Using VASP with PBEsol, the substitution energy, maximum gap near the Fermi level and distance to the site's neighbours were calculated for 6 point defects in crystals that contain carbon, and the results are gathered in the table.

| crystal | crystal structure | defect | substitution energy (eV) | max. gap near the Fermi level (eV) | mean distance to neighbours (Å) |
|---|---|---|---|---|---|
| C | diamond | Si-doped, cell of 32 atoms | 3.78 | 3.6 | 1.75 |
| Si5SnC6 | Pm | Al-doped, cell of 24 atoms | 1.50 | 1.0 | 2.00 |
| SiC5 | P3m1 | Al-doped, +0.75% biaxial strain in the (0001) plane, cell of 54 atoms | 2.87 | 0.8 | 1.88 |
| Si5PbC6 | Cm | Ga-doped, cell of 24 atoms | 1.81 | 0.9 | 2.03 |
| TiSi4C5 | R3m | Sb-doped, cell of 40 atoms | 3.33 | 1.5 | 2.08 |
| SiC | wurtzite | P-doped, cell of 48 atoms | 2.89 | 1.9 | 2.17 |

The maximum gap near the Fermi level spans from 0.8 eV for Al-doped SiC5 up to 3.6 eV for Si-doped C. There is a general trend for the substitution energy to be higher where the maximum gap near the Fermi level is larger. Al-doped Si5SnC6 does not fit this tendency: its maximum gap near the Fermi level is larger than that of Al-doped SiC5 (1.0 eV against 0.8 eV), yet its substitution energy is lower (1.50 eV against 2.87 eV).

All defects considered here are neutral. Their energies are for atoms exchanged with the pure elements.